## Effective hole mass, minimum direct gap and effective electron mass of crystals of space group R-3m

For 10 crystals of space group R-3m we have calculated the effective hole mass, minimum direct gap and effective electron mass with LAK, using VASP, and the results are collected in the following table. The structures used here are not relaxed with the present method but had been relaxed earlier with PBE. The mean atomic mass in the table is not a result of the calculations. It follows directly from the formula.

<table>
<tr><th>crystal</th><th>hole mass (mₑ)</th><th>minimum direct gap (eV)</th><th>electron mass (mₑ)</th><th>mean atomic mass (u)</th></tr>
<tr><td>MgPb3Se4</td><td>0.21</td><td>1.24</td><td>0.3</td><td>120.22</td></tr>
<tr><td>BaMgSe2</td><td>0.43</td><td>2.89</td><td>0.4</td><td>79.89</td></tr>
<tr><td>Sc3AlN4</td><td>0.43</td><td>2.15</td><td>0.3</td><td>27.23</td></tr>
<tr><td>ScInN2</td><td>0.45</td><td>3.14</td><td>0.8</td><td>46.95</td></tr>
<tr><td>HgPb3Se4</td><td>0.58</td><td>1.04</td><td>0.2</td><td>142.26</td></tr>
<tr><td>YbZnS2</td><td>0.65</td><td>3.59</td><td>0.3</td><td>75.64</td></tr>
<tr><td>Si3Ge3N8</td><td>0.67</td><td>2.62</td><td>0.3</td><td>29.59</td></tr>
<tr><td>Zr3Hf2O10</td><td>0.72</td><td>4.27</td><td>1.1</td><td>52.71</td></tr>
<tr><td>Sc2Ga2InN5</td><td>0.76</td><td>2.14</td><td>0.4</td><td>41.42</td></tr>
<tr><td>Mg3Zn2O5</td><td>1.27</td><td>3.13</td><td>0.4</td><td>28.37</td></tr>
</table>

Of all the crystals in the table, Zr3Hf2O10 has the largest minimum direct gap, 4.27 eV, and HgPb3Se4 the smallest, 1.04 eV. Crystals with a larger effective electron mass tend to have a larger minimum direct gap as well, though the rule is not without exceptions. Sc2Ga2InN5 is an exception: its effective electron mass is larger than that of YbZnS2 (0.4 mₑ against 0.3 mₑ), yet its minimum direct gap is smaller, 2.14 eV against 3.59 eV. Taking the 3 crystals that contain selenium on their own, we find a mean minimum direct gap of 1.72 eV. For the remaining crystals the mean is 3.01 eV.